**Minimum direct gaps of crystals of space group Cm**

I calculated the minimum direct gaps of 12 crystals of space group Cm with PBEsol. The program used was FLEUR MaX-R8.1. The results are collected in the table. A relaxation with r2SCAN was done first. The calculations here use the resulting structures. Unlike the other values, the mean atomic mass is not a result of the calculations. It is taken from the formula.

```
crystal     mean atomic mass (u)  minimum direct gap (eV)
Ge2BiSbTe5                 123.8                    0.255
GaGe2SbTe5                 108.3                    0.371
Ge2TeS                      76.2                    0.568
YGaIn4N6                    58.5                    0.630
Ge2TeSe                     88.0                    0.640
NaLiY2Te4                   89.8                    1.005
BaSrBi2O6                   73.9                    1.053
YScIn2N4                    52.4                    1.205
NaLiY2S4                    42.0                    1.767
BaSrSb2O6                   56.4                    1.779
Al3InN4                     31.5                    2.230
HfTi3O8                     37.5                    2.545
```

The minimum direct gap ranges from 0.255 eV for Ge2BiSbTe5 to 2.545 eV for HfTi3O8. When the mean atomic mass is higher, the minimum direct gap is usually smaller. Comparing NaLiY2Te4 and Ge2TeS shows an exception. The mean atomic mass is higher for NaLiY2Te4 (89.8 u) than for Ge2TeS (76.2 u). The minimum direct gap, however, is larger for NaLiY2Te4 (1.005 eV) than for Ge2TeS (0.568 eV). The 4 crystals that contain germanium have a mean minimum direct gap of 0.459 eV. The other crystals have a mean minimum direct gap of 1.527 eV.